How crystals of three elements compare: band gap and mean nearest-neighbour distance

The table lists 12 crystals of three elements. For each one it gives the band gap and mean nearest-neighbour distance. All values were calculated with PBE+SOC in VASP 6.6.1.

```
crystal          structure  band gap (eV)  mean nearest-neighbour distance (Å)
Na2CdPb              F-43m          0.000                               3.2584
Na2CdGe              F-43m          0.000                               3.0668
Na2CdSi              F-43m          0.000                               3.0173
TaNbW2               F-43m          0.000                               2.8020
TaW2Mo               F-43m          0.000                               2.7710
TaReW2               F-43m          0.000                               2.7597
TaCuW2               F-43m          0.000                               2.7334
SiGe4Sn3              P3m1          0.000                               2.5783
BaTiO3    cubic perovskite          1.653                               2.1846
PbTiO3    cubic perovskite          1.594                               2.1443
SrTiO3    cubic perovskite          1.757                               2.1353
AlGa2N3               P3m1          2.144                               1.9333
```

At the top for mean nearest-neighbour distance stands Na2CdPb, with 3.2584 Å. At the bottom stands AlGa2N3, with 1.9333 Å. There is a clear trend. A larger mean nearest-neighbour distance tends to come with a smaller band gap. A few crystals may break it. Not every crystal fits. BaTiO3 has a larger mean nearest-neighbour distance than PbTiO3, 2.1846 Å against 2.1443 Å. Yet its band gap is larger, 1.653 eV against 1.594 eV.